**Table of distance to the site's neighbours and change in volume per atom for point defects in crystals that contain indium**

The table below lists the distance to the site's neighbours and change in volume per atom of 10 point defects in crystals that contain indium, calculated with rVV10 in the unnamed code.

<table>
<tr><th>crystal</th><th>crystal structure</th><th>defect</th><th>mean distance to neighbours (Å)</th><th>change in volume (%)</th></tr>
<tr><td>AlGa5In2Se8</td><td>P3m1</td><td>Hg-doped, cell of 64 atoms</td><td>2.68</td><td>0.03</td></tr>
<tr><td>Ga3InSe4</td><td>P3m1</td><td>Sn-doped, cell of 32 atoms</td><td>2.74</td><td>0.81</td></tr>
<tr><td>In2SeS</td><td>P6_3mc</td><td>P-doped, cell of 32 atoms</td><td>2.55</td><td>−0.09</td></tr>
<tr><td>HfIn2Se3</td><td>P2_1/m</td><td>Pb-doped, cell of 24 atoms</td><td>3.26</td><td>−0.08</td></tr>
<tr><td>ScInTe3</td><td>Cmc2_1</td><td>Y-doped, cell of 30 atoms</td><td>3.10</td><td>1.43</td></tr>
<tr><td>InSe</td><td>R3m</td><td>25% Au</td><td>2.63</td><td>4.52</td></tr>
<tr><td>In3Te4</td><td>R-3m</td><td>P-doped, cell of 28 atoms</td><td>2.61</td><td>−1.84</td></tr>
<tr><td>Zn3In2Te6</td><td>P3m1</td><td>Hg-doped, cell of 33 atoms</td><td>2.88</td><td>−0.27</td></tr>
<tr><td>GaIn3Se3S</td><td>P3m1</td><td>Ge-doped, cell of 32 atoms</td><td>2.67</td><td>0.65</td></tr>
<tr><td>InBi3Se6</td><td>Cm</td><td>Hf-doped, cell of 30 atoms</td><td>2.75</td><td>−0.12</td></tr>
</table>

The distance to the site's neighbours does not appear to follow the change in volume per atom in any consistent way here.